**Calculated Drude plasma energy and maximum zone-centre phonon frequency without LO shift of crystals of space group Cmmm**

Using GPAW at the PBEsol level, I obtained the Drude plasma energy and maximum zone-centre phonon frequency without LO shift for 7 crystals of space group Cmmm, as tabulated below.

\begin{tabular}{lrr}
\hline
crystal & Drude plasma energy (eV) & max. phonon at Γ, no LO shift (cm⁻¹) \\
\hline
WMoSi2Ge2 & 2.54 & 395.4 \\
WMoSi4 & 2.60 & 446.2 \\
NbWSi2Ge2 & 4.18 & 364.6 \\
TaWSi2Ge2 & 4.37 & 373.0 \\
Cu3Rh & 5.87 & 277.2 \\
TiMo3 & 6.62 & 260.7 \\
NbMo3 & 7.53 & 264.0 \\
\hline
\end{tabular}

Of all entries, WMoSi4 has the highest maximum zone-centre phonon frequency without LO shift (446.2 cm⁻¹) and TiMo3 the lowest (260.7 cm⁻¹). Across the table, the Drude plasma energy and the maximum zone-centre phonon frequency without LO shift broadly move in opposite directions. An exception is found for WMoSi4 and WMoSi2Ge2: the Drude plasma energy of WMoSi4 is higher (2.60 eV against 2.54 eV), yet its maximum zone-centre phonon frequency without LO shift is higher (446.2 cm⁻¹ against 395.4 cm⁻¹). The 4 crystals that contain silicon have a mean maximum zone-centre phonon frequency without LO shift of 394.8 cm⁻¹, against 267.3 cm⁻¹ for the rest.